Computed maximum atomic spin moment and mean nearest-neighbour distance for films with (010) faces that contain oxygen

Calculations with PBEsol in the unnamed plane-wave code gave the maximum atomic spin moment and mean nearest-neighbour distance listed here for 12 films with (010) faces that contain oxygen.

| crystal | crystal structure | film | max. spin moment of an atom (μB) | mean nearest-neighbour distance (Å) |
|---|---|---|---|---|
| HfVO4(010) | Cmmm | 6.6 Å | 0.79 | 1.9011 |
| Nb2Cu3O8(010) | P-1 | 4.8 Å | 0.59 | 1.8526 |
| NiWO4(010) | P2/c | 5.6 Å | 1.53 | 1.8075 |
| TaVO4(010) | Cmmm | 13.3 Å | 1.35 | 1.9461 |
| MgVO3(010) | Cmcm | 15.2 Å | 0.78 | 1.8172 |
| Hf2V2SeO7(010) | – | 13 Å, Se at the surface | 1.08 | 1.9912 |
| CuWO4(010) | P2/c | 11.0 Å | 0.64 | 1.8457 |
| TiVO4(010) | Pc | 9.1 Å | 1.07 | 1.8191 |
| CrCo2Pd3O6(010) | C2/m | 12.8 Å | 2.16 | 1.9036 |
| Hf2V2SO7(010) | – | 13 Å, S at the surface | 0.99 | 1.9789 |
| NbNiO4(010) | P2/c | 10.9 Å | 1.25 | 1.8809 |
| Ba3IrSO5(010) | – | 12 Å, S at the surface | 1.09 | 2.1509 |

The smallest mean nearest-neighbour distance in the table belonged to NiWO4(010) (1.8075 Å), the largest to Ba3IrSO5(010) (2.1509 Å). The values showed no evident connection between maximum atomic spin moment and mean nearest-neighbour distance.